### Table of bulk modulus, minimum direct gap and shear modulus for crystals that contain antimony

Below are 10 crystals that contain antimony with their bulk modulus, minimum direct gap and shear modulus, each calculated with PBE+D3(BJ) using CP2K 2026.2.

\begin{tabular}{lrrr}
\hline
crystal & bulk modulus (GPa) & minimum direct gap (eV) & shear modulus (GPa) \\
\hline
TlSbO2 (P4mm) & 38.0 & 1.6 & 22.4 \\
AlBSbAs (R3m) & 79.5 & 1.3 & 55.8 \\
LiSbO2 (R-3m) & 78.6 & 1.1 & 28.1 \\
Al2GaSb3 (I-4m2) & 53.3 & 0.8 & 30.2 \\
Al2GaSb3 (P3m1) & 52.4 & 0.6 & 30.8 \\
Al2SbAs (R3m) & 60.6 & 0.5 & 34.9 \\
InAlSb2 (R3m) & 47.5 & 0.4 & 24.5 \\
AlGaSbAs (Pmm2) & 59.8 & 0.3 & 34.3 \\
Al2SbAs (P3m1) & 60.5 & 0.3 & 33.7 \\
AlInSbAs (Pmm2) & 54.1 & 0.2 & 27.6 \\
\hline
\end{tabular}

AlBSbAs shows the highest shear modulus in the table, at 55.8 GPa, while TlSbO2 shows the lowest shear modulus, at 22.4 GPa. As a rule, the shear modulus is higher where the bulk modulus is higher, with some exceptions. One exception involves LiSbO2 and AlGaSbAs. The bulk modulus of LiSbO2 (78.6 GPa) exceeds that of AlGaSbAs (59.8 GPa), while its shear modulus (28.1 GPa) is lower than that of AlGaSbAs (34.3 GPa). Likewise, AlInSbAs has a higher bulk modulus than Al2GaSb3 (P3m1) (54.1 GPa against 52.4 GPa) and still a lower shear modulus (27.6 GPa against 30.8 GPa). A similar bulk modulus does not mean a similar shear modulus: AlBSbAs has 79.5 GPa and 55.8 GPa, LiSbO2 has 78.6 GPa and 28.1 GPa.